Calculated values of density, Fermi velocity and density of states near the Fermi level are given below for 15 elemental crystals. All were obtained with rSCAN using VASP.

```
crystal	structure	density (g/cm³)	mean Fermi velocity (×10⁵ m/s)	DOS within 0.2 eV of the Fermi level (states/eV per atom)
Ir	fcc	22.314	8.136	0.9
Pt	bcc	20.882	7.241	0.9
Au	hcp	18.614	13.952	0.3
Au	R-3m	18.613	13.649	0.3
Ta	fcc	16.137	5.979	1.1
Ru	hcp	12.447	6.666	0.8
Ru	fcc	12.362	7.085	1.0
Ag	fcc	10.402	14.668	0.3
Ag	hcp	10.387	14.186	0.3
Ni	fcc	9.290	3.418	1.3
Nb	bcc	8.462	5.735	1.5
In	I4/mmm	7.243	15.944	0.4
Ti	bcc	4.652	3.049	2.2
Al	hcp	2.792	15.334	0.4
Li	bcc	0.545	9.181	0.4
```

The density of states near the Fermi level is mostly lower where the Fermi velocity is higher. This tendency is not followed by In and Au (hcp). Although In has the higher Fermi velocity (15.944 ×10⁵ m/s against 13.952 ×10⁵ m/s), its density of states near the Fermi level is higher (0.4 states/eV per atom against 0.3 states/eV per atom). The Fermi velocity ranges from 3.049 ×10⁵ m/s for Ti to 15.944 ×10⁵ m/s for In.